### Calculated lattice parameter a, formation energy, maximum zone-centre phonon frequency without LO shift and Fermi velocity for crystals of the CsCl type

This table covers 7 crystals of the CsCl type. The columns give lattice parameter a, formation energy, maximum zone-centre phonon frequency without LO shift and Fermi velocity, calculated with PBE using SIESTA 5.4.2.

| crystal | a (Å) | formation energy (eV/atom) | max. phonon at Γ, no LO shift (cm⁻¹) | mean Fermi velocity (×10⁵ m/s) |
|---|---|---|---|---|
| NbMo | 3.23 | -0.1243 | 249.0 | 8.199 |
| MgPd | 3.19 | -0.7268 | 243.7 | 8.298 |
| YCu | 3.47 | -0.2124 | 146.9 | 5.760 |
| LaMg | 3.97 | -0.1146 | 209.6 | 3.673 |
| CoPt | 3.02 | 0.0713 | 210.7 | 2.399 |
| ZrHf | 3.57 | 0.1367 | 152.2 | 3.732 |
| ZrOs | 3.29 | -0.5584 | 183.1 | 9.147 |

For the formation energy, MgPd marks the low end of the table and ZrHf the high end. As a tendency, a higher formation energy goes with a lower Fermi velocity. NbMo and YCu go against the tendency. The formation energy is higher for NbMo, at -0.1243 eV/atom against -0.2124 eV/atom. Its Fermi velocity is still higher, at 8.199 ×10⁵ m/s against 5.760 ×10⁵ m/s.